Below are 11 crystals of two elements with their minimum direct gap and volume per atom. The values come from BLYP+D3(BJ) calculations in SIESTA.

| crystal | structure | minimum direct gap (eV) | volume per atom (Å³) |
|---|---|---|---|
| CdSe | zinc blende | 0.66 | 28.8 |
| CdSe | wurtzite | 0.70 | 29.1 |
| Sr2Si | antifluorite | 0.91 | 35.5 |
| In2O3 | R-3 | 0.93 | 14.1 |
| ZnSe | zinc blende | 1.39 | 23.1 |
| LiO | P6_3/mmc | 1.89 | 7.8 |
| AlP | zinc blende | 3.73 | 20.5 |
| MgCl2 | R-3m | 5.56 | 21.7 |
| SiO2 | P6_222 | 5.73 | 13.9 |
| SiO2 | C2 | 6.05 | 16.9 |
| SiO2 | I4_1/amd | 6.53 | 8.8 |

- On the whole, the volume per atom is smaller where the minimum direct gap is larger.
- The tendency does not hold for SiO2 (C2) and LiO. Although SiO2 (C2) has the larger minimum direct gap of the two (6.05 eV, 1.89 eV), its volume per atom of 16.9 Å³ is larger than the 7.8 Å³ of LiO.
- The 5 crystals that contain oxygen have a mean volume per atom of 12.3 Å³. The others average 26.4 Å³.